# Distance to the site's neighbours and change in volume per atom across point defects in crystals that contain chromium

Below are 20 point defects in crystals that contain chromium. For each, distance to the site's neighbours and change in volume per atom were computed with r2SCAN in VASP.

| crystal | crystal structure | defect | mean distance to neighbours (Å) | change in volume (%) |
|---|---|---|---|---|
| CrF3 | R-3c | Fe-doped, cell of 32 atoms | 1.924 | 1.160 |
| VCrO4 | Cmcm | 25% Hf | 1.926 | 1.911 |
| LaCrO3 | R-3c | Co-doped, cell of 40 atoms | 2.000 | -0.047 |
| MgCr2O4 | spinel | 25% Mn | 2.027 | 0.733 |
| Cr2Mo2CN3 | P3m1 | 12.5% V | 2.070 | 0.465 |
| CuCrO2 | C2/m | Sn-doped, cell of 32 atoms | 2.073 | 3.672 |
| TaCrAlC | P-3m1 | 25% Ti | 2.076 | -0.720 |
| LiCrO2 | R-3m | N-doped, cell of 28 atoms | 2.086 | 0.023 |
| VCrSiC | R3m | 14.3% Ta | 2.213 | 1.195 |
| NbCrN | P4/nmm | 25% Bi | 2.371 | 7.149 |
| MgCr5Se8 | F-43m | S-doped, cell of 28 atoms | 2.448 | -0.980 |
| MgCr2S4 | spinel | 25% Pd | 2.459 | 0.462 |
| Cr | bcc | 3.12% Ti | 2.506 | 1.144 |
| Cr2CdSe4 | spinel | In-doped, cell of 28 atoms | 2.617 | 1.061 |
| Cr3Si | Pm-3n | In-doped, cell of 32 atoms | 2.617 | 2.491 |
| TiCrP | P-62m | Mn-doped, cell of 27 atoms | 2.624 | -0.413 |
| Cr4AlCuSe8 | F-43m | 6.25% I | 2.730 | 2.234 |
| HfCrFe2 | P4/mmm | 25% Zr | 2.806 | 0.419 |
| TiCr2 | cubic Laves | Nb-doped, cell of 24 atoms | 2.868 | 0.498 |
| KCrS2 | R-3m | 25% Sr | 2.992 | 0.877 |

Distance to the site's neighbours and change in volume per atom show no clear relation in this table.